### Volumes per atom in crystals that contain gold, calculated values

The table holds 14 crystals that contain gold. It lists their volumes per atom. The unnamed code was used to compute these with r2SCAN. The mean atomic mass is a property of the formula. The calculations do not produce it.

```
crystal,volume per atom (Å³),mean atomic mass (u)
AuSn (rock salt),23.0,157.84
InAu2Sn (P-6m2),22.5,156.87
InAu (P4/nmm),21.9,155.89
Au2Sn (I4/mmm),20.1,170.88
Au5Sn (R32),18.4,183.93
AgAu2 (I4/mmm),17.6,167.27
AlAu (P4/nmm),16.8,111.98
Au2Pd (I4/mmm),16.8,166.79
CuAuPd4Sn2 (Pmmm),16.2,115.45
ZnAu (P4/nmm),16.2,131.18
AuRh (P4/nmm),15.7,149.94
ZnAu (Pmma),15.6,131.18
CuAu (Pmma),14.5,130.26
LaAuO3 (R-3c),13.9,76.78
```

Crystals with a higher mean atomic mass mostly have a larger volume per atom as well. This is a tendency, not a strict rule. An exception: Au5Sn has a mean atomic mass of 183.93 u, above the 157.84 u of AuSn. Its volume per atom, 18.4 Å³, is smaller than the 23.0 Å³ of AuSn.

The 5 crystals that contain tin have a mean volume per atom of 20.0 Å³. The remaining crystals average 16.6 Å³. AuSn has the largest volume per atom in the table, at 23.0 Å³. LaAuO3 has the smallest, at 13.9 Å³.